**Crystals of space group Pm that contain sulfur: band gap, density and volume per atom**

The table lists 11 crystals of space group Pm that contain sulfur together with their band gap, density and volume per atom, calculated with PBEsol in VASP 6.6.1.

<table>
<tr><th>crystal</th><th>band gap (eV)</th><th>density (g/cm³)</th><th>volume per atom (Å³)</th></tr>
<tr><td>Hg6TeSe3S2</td><td>0.00</td><td>7.875</td><td>28.68</td></tr>
<tr><td>ZnHg3Se2S2</td><td>0.00</td><td>7.236</td><td>25.51</td></tr>
<tr><td>Zn2Hg4Te3S3</td><td>0.00</td><td>7.109</td><td>27.49</td></tr>
<tr><td>Ge6Te2Se3S</td><td>0.17</td><td>5.816</td><td>22.84</td></tr>
<tr><td>Cd10Te3Se5S2</td><td>0.23</td><td>5.587</td><td>29.21</td></tr>
<tr><td>Cu3AgAs4S4</td><td>0.00</td><td>5.079</td><td>19.79</td></tr>
<tr><td>Zn4CdHgS6</td><td>1.13</td><td>5.039</td><td>21.06</td></tr>
<tr><td>Cd2Ag4GeSnS8</td><td>0.36</td><td>4.982</td><td>23.00</td></tr>
<tr><td>Ag6AsPS8</td><td>0.54</td><td>4.949</td><td>21.17</td></tr>
<tr><td>VMnS2O2</td><td>0.00</td><td>4.365</td><td>12.81</td></tr>
<tr><td>Mg2BeCd2HgS6</td><td>1.58</td><td>4.235</td><td>22.07</td></tr>
</table>

Crystals with a larger volume per atom tend to have a higher density as well. The tendency does not hold for Cd10Te3Se5S2 and ZnHg3Se2S2. With a volume per atom of 29.21 Å³, Cd10Te3Se5S2 exceeds ZnHg3Se2S2 (25.51 Å³), but the density of Cd10Te3Se5S2, 5.587 g/cm³, is lower than that of ZnHg3Se2S2, 7.236 g/cm³. A further exception is Mg2BeCd2HgS6, whose volume per atom of 22.07 Å³ is larger than the 19.79 Å³ of Cu3AgAs4S4, while its density of 4.235 g/cm³ is lower than that of Cu3AgAs4S4 (5.079 g/cm³). For any crystal, density follows from two quantities: the mean atomic mass and the volume per atom. Dividing the first, in u, by the second, in Å³, and multiplying by 1.6605 gives the density in g/cm³. A similar volume per atom does not imply a similar density. For Hg6TeSe3S2 and Cd10Te3Se5S2 the volume per atom is 28.68 Å³ and 29.21 Å³, while the density is 7.875 g/cm³ and 5.587 g/cm³.